### Calculated ionisation energy and band gap of films with (001) faces

This table collects the ionisation energy and band gap of 15 films with (001) faces. The values come from HSE06@PBE calculations carried out in GPAW. The crystal structures were relaxed beforehand with PBEsol.

| crystal | crystal structure | film | ionisation energy (eV) | band gap (eV) |
|---|---|---|---|---|
| BaSe(001) | rock salt | 16.4 Å | 4.84 | 2.685 |
| ZrS2(001) | P2_1/c | 6.2 Å | 6.99 | 2.188 |
| KF(001) | rock salt | 10.6 Å | 7.83 | 7.162 |
| BeO(001) | P4_2/mnm | 12.1 Å | 8.35 | 7.147 |
| BaLa2HfO6(001) | – | 9 Å, La at the surface | 5.07 | 4.201 |
| NaCl(001) | – | 14 Å, Na at the surface | 7.71 | 6.361 |
| Na3Ag2Cl5(001) | – | 14 Å, Ag at the surface | 6.90 | 3.201 |
| Mg2PbSe3(001) | – | 9 Å, Mg at the surface | 5.29 | 0.851 |
| YNbO4(001) | P2/c | 5.3 Å | 8.45 | 6.076 |
| PbSe(001) | rock salt | 9.1 Å | 4.65 | 1.086 |
| MgO(001) | – | 8 Å, Mg at the surface | 6.53 | 5.147 |
| Zn2Te3O8(001) | C2/c | 11.5 Å | 7.03 | 4.808 |
| ZnP2(001) | P4_12_12 | 9.2 Å | 5.51 | 2.133 |
| GaCl2(001) | Pnna | 9.5 Å | 7.62 | 4.865 |
| In2O3(001) | C2/c | 7.9 Å | 7.63 | 2.849 |

- Crystals with a larger band gap tend to have a higher ionisation energy as well.
- Compare MgO(001) and In2O3(001). The band gap is larger for MgO(001) (5.147 eV) than for In2O3(001) (2.849 eV), while the ionisation energy is lower for MgO(001) (6.53 eV) than for In2O3(001) (7.63 eV).
- Another case concerns BaLa2HfO6(001) and ZrS2(001). The band gap is larger for BaLa2HfO6(001) (4.201 eV versus 2.188 eV), and yet the ionisation energy of BaLa2HfO6(001) (5.07 eV) is lower than that of ZrS2(001) (6.99 eV).
- The 3 crystals that contain selenium have a mean band gap of 1.541 eV, against 4.678 eV for the others.